## Computed mean nearest-neighbour distance, density and minimum direct gap for crystals of space group Pmm2

This table gives the mean nearest-neighbour distance, density and minimum direct gap of 13 crystals of space group Pmm2. All values were calculated with PBEsol using Quantum ESPRESSO.

```
crystal     mean nearest-neighbour distance (Å)  density (g/cm³)  minimum direct gap (eV)
BaTiTe2H2                                  2.33              6.3                      0.2
BNO2                                       1.43              2.6                      0.3
Cd6Te2SeS3                                 2.61              5.4                      0.4
SiGe                                       2.38              3.9                      0.5
Li2HfPbSe4                                 2.69              6.5                      0.6
B3AsP2                                     1.97              3.8                      1.2
CaTi2SnO6                                  1.94              4.5                      2.0
Hf3GeO8                                    1.95              9.4                      2.1
K2TaNbO6                                   2.11              5.9                      2.1
HfTiPb2O6                                  2.04              9.1                      2.4
Ba3ZrTi2O9                                 2.11              6.1                      2.5
BaHf2PbO6                                  2.18              9.3                      3.7
BaSrHf2O6                                  2.23              8.0                      4.0
```

I could not identify a clear trend linking the mean nearest-neighbour distances to the densities in this set. B3AsP2 and Hf3GeO8 have nearly the same mean nearest-neighbour distance (1.97 Å and 1.95 Å), but clearly different densities (3.8 g/cm³ and 9.4 g/cm³). I obtain the largest mean nearest-neighbour distance for Li2HfPbSe4, with 2.69 Å, and the smallest for BNO2, with 1.43 Å.